### Exercise on crystals of space group R3m that contain oxygen: band gap, volume per atom and formation energy

For this exercise we calculated the band gap, volume per atom and formation energy of 12 crystals of space group R3m that contain oxygen with AM05, using SIESTA, and collected the results in the table. No calculation is behind the mean atomic mass. The formula of each crystal determines it. Calculations of this kind do not tell us whether all of these crystals can be made, and some of them exist only on paper.

| crystal | band gap (eV) | mean atomic mass (u) | volume per atom (Å³) | formation energy (eV/atom) |
|---|---|---|---|---|
| Be2SeSO2 | 0.00 | 26.84 | 11.85 | −0.603 |
| NiPO3 | 0.00 | 27.53 | 11.39 | −0.941 |
| GeSn3O8 | 1.11 | 46.40 | 27.28 | −1.075 |
| Mg2SeSO2 | 0.00 | 31.94 | 15.50 | −1.147 |
| VPO3 | 0.00 | 25.98 | 12.44 | −1.728 |
| Si3GeO8 | 4.61 | 23.74 | 18.41 | −2.335 |
| PbTiO3 | 2.16 | 60.61 | 12.38 | −2.392 |
| Ti3GeO8 | 3.55 | 28.69 | 23.47 | −2.675 |
| Hf3GeO8 | 5.11 | 61.34 | 27.43 | −2.842 |
| Ca3LaTa3O12 | 3.10 | 52.31 | 12.56 | −3.127 |
| Ba3LaTa3O12 | 3.21 | 67.67 | 13.73 | −3.172 |
| Sr3LaTa3O12 | 3.20 | 59.82 | 12.99 | −3.190 |

Along Ca3LaTa3O12 3.10 eV, Sr3LaTa3O12 3.20 eV, Ba3LaTa3O12 3.21 eV, where a single element is replaced by the next one down its group, the band gap increases steadily. Crystals with a larger band gap mostly have a lower formation energy, although this is a tendency rather than a strict rule. Si3GeO8 and Ca3LaTa3O12 go against this. The band gap is larger for Si3GeO8 (4.61 eV) than for Ca3LaTa3O12 (3.10 eV), whereas the formation energy of Si3GeO8, −2.335 eV/atom, is higher than that of Ca3LaTa3O12, −3.127 eV/atom. Split the table into the 4 crystals that contain germanium and the rest. The mean band gap is 3.60 eV in the first group and 1.46 eV in the second.